The table gives Young's modulus, elastic constant C11 and bulk modulus for 14 crystals that contain indium, calculated with PET-OMAD-S in UPET 0.3.1. Mean atomic masses come from the formulas, not from the calculations.

```
crystal,structure,Young's modulus (GPa),mean atomic mass (u),C11 (GPa),bulk modulus (GPa)
InTlS2,I4/mcm,36.03,96,49.63,31
AlIn3Sb4,P-4m2,54.76,107,74.78,43
InGeB,P6_3/mmc,55.44,66,189.01,64
GaIn2SbAs2,P3m1,60.66,95,80.76,50
Lu2ScIn9,P-3m1,61.26,119,95.87,62
AlIn2SbP2,P3m1,63.90,73,91.36,59
Ga2InBiP2,P3m1,64.59,88,91.63,57
LuYIn6,P4/mmm,66.19,119,86.29,61
GaIn4As5,R3m,66.73,90,92.70,53
ScInAu2,Heusler,81.51,138,126.23,110
Al2Ga2InAs5,I-4m2,83.51,68,113.40,63
Ga3InAsP3,P3m1,95.03,61,121.56,69
InPt2,cubic Laves,98.70,168,185.27,165
Sc2AlIn2N5,R3m,298.99,42,369.70,192
```

Broadly, elastic constant C11 rises with bulk modulus. The tendency fails for LuYIn6 and GaIn4As5: bulk modulus 61 GPa against 53 GPa, elastic constant C11 86.29 GPa against 92.70 GPa. The crystal with the higher bulk modulus, LuYIn6, has the lower elastic constant C11.